All 10 crystals of three elements in the table were run with PET-MAD-S 1.6+D3(BJ) in UPET 0.3.1, and the columns give Young's modulus, bulk modulus and volume per atom.

| crystal | Young's modulus (GPa) | bulk modulus (GPa) | volume per atom (Å³) |
|---|---|---|---|
| WMoO4 (P-3m1) | 145.62 | 90 | 11.6 |
| SiSnC2 (P3m1) | 293.36 | 176 | 13.0 |
| ScInN2 (R3m) | 128.72 | 138 | 14.9 |
| GaAlP2 (P3m1) | 123.78 | 83 | 20.1 |
| Al2InP3 (I-4m2) | 103.61 | 77 | 21.8 |
| W2TeSe3 (C2/m) | 57.76 | 42 | 21.9 |
| W2TeSe3 (Imm2) | 68.70 | 42 | 22.0 |
| CaZrS3 (R32) | 72.47 | 72 | 23.5 |
| CdGeAs2 (I-42d) | 76.85 | 64 | 24.9 |
| KNaSe (P4/nmm) | 28.18 | 22 | 30.4 |

Of all entries, SiSnC2 shows the highest bulk modulus, 176 GPa, and KNaSe the lowest, 22 GPa. There is a tendency for Young's modulus and bulk modulus to rise together: where the Young's modulus is higher, the bulk modulus is usually higher too. WMoO4 goes against this: its Young's modulus is higher than that of ScInN2 (145.62 GPa against 128.72 GPa), yet its bulk modulus is lower, 90 GPa against 138 GPa. Mean bulk modulus: 35 GPa for the 3 crystals that contain selenium, 100 GPa for all the others.